The table lists the substitution energy and density of states near the Fermi level of 13 lanthanum-doped crystals, calculated with r2SCAN in GPAW 26.7.0.

```
crystal    crystal structure                      defect  substitution energy (eV)  DOS within 0.4 eV of the Fermi level (states/eV per atom)
SrPd2Ge2              I4/mmm  La-doped, cell of 25 atoms                     −0.67                                                       0.53
BaPtSi3                 I4mm  La-doped, cell of 25 atoms                     −1.26                                                       0.31
BaMg2               P6_3/mmc  La-doped, cell of 36 atoms                      0.10                                                       0.79
BaRh2            cubic Laves  La-doped, cell of 24 atoms                     −2.09                                                       0.97
SrAg2Si2              I4/mmm  La-doped, cell of 25 atoms                     −0.92                                                       0.29
SrGa2                 P6/mmm  La-doped, cell of 24 atoms                     −0.52                                                       0.39
BaAlSi                 P-6m2  La-doped, cell of 24 atoms                     −0.42                                                       0.43
SrSi2               I4_1/amd  La-doped, cell of 30 atoms                     −1.06                                                       0.27
SrPd2As2              I4/mmm  La-doped, cell of 25 atoms                     −0.74                                                       0.40
Ba5Al5Pb               P-6m2  La-doped, cell of 33 atoms                     −0.27                                                       0.35
HfB2                  P6/mmm  La-doped, cell of 54 atoms                      4.62                                                       0.07
Ba3Al3Ga2           P6_3/mmc  La-doped, cell of 32 atoms                     −0.59                                                       0.40
YMg                CsCl type  La-doped, cell of 32 atoms                      0.10                                                       0.96
```

No clear link between the density of states near the Fermi level and the substitution energy appears in these data. La-doped BaRh2 has the highest density of states near the Fermi level (0.97 states/eV per atom), while La-doped HfB2 has the lowest density of states near the Fermi level (0.07 states/eV per atom).